Computed density of states near the Fermi level, distance to the site's neighbours and change in volume per atom for point defects in crystals that contain arsenic

The table below lists the density of states near the Fermi level, distance to the site's neighbours and change in volume per atom of 12 point defects in crystals that contain arsenic, all calculated with PBEsol in GPAW.

| crystal | crystal structure | defect | DOS within 0.4 eV of the Fermi level (states/eV per atom) | mean distance to neighbours (Å) | change in volume (%) |
|---|---|---|---|---|---|
| ScAl2As3 | P-6m2 | 25% Pb | 0.40 | 3.1459 | 7.7 |
| Sr2Sc2As2C | P-6m2 | Ba-doped, cell of 28 atoms | 0.40 | 3.0515 | 0.9 |
| MoAs2 | C2/m | 25% Ta | 0.42 | 2.8062 | 1.8 |
| In3AsP2 | I4/mmm | 16.7% Pb | 0.48 | 2.8009 | 2.4 |
| ZrCuSiAs | P4/nmm | 25% Ga | 0.21 | 2.7201 | 0.6 |
| TaNbAsP | Imm2 | 20% Sn | 0.31 | 2.6988 | 2.0 |
| TaSiAs | P4/nmm | Nb-doped, cell of 24 atoms | 0.24 | 2.6804 | 0.0 |
| SrPd2As2 | I4/mmm | 25% Ag | 0.35 | 2.6151 | 2.1 |
| SrFe2As2 | I4/mmm | 10% Sn | 0.73 | 2.4768 | 0.6 |
| MoAs | P6_3/mmc | 25% P | 0.49 | 2.4442 | −2.8 |
| SrCu2As2 | P-3m1 | 16.7% S | 0.61 | 2.4013 | −1.6 |
| GaB2As3 | P3m1 | 25% Si | 0.23 | 2.3750 | −0.7 |

The distance to the site's neighbours and the density of states near the Fermi level show no clear relation to each other here.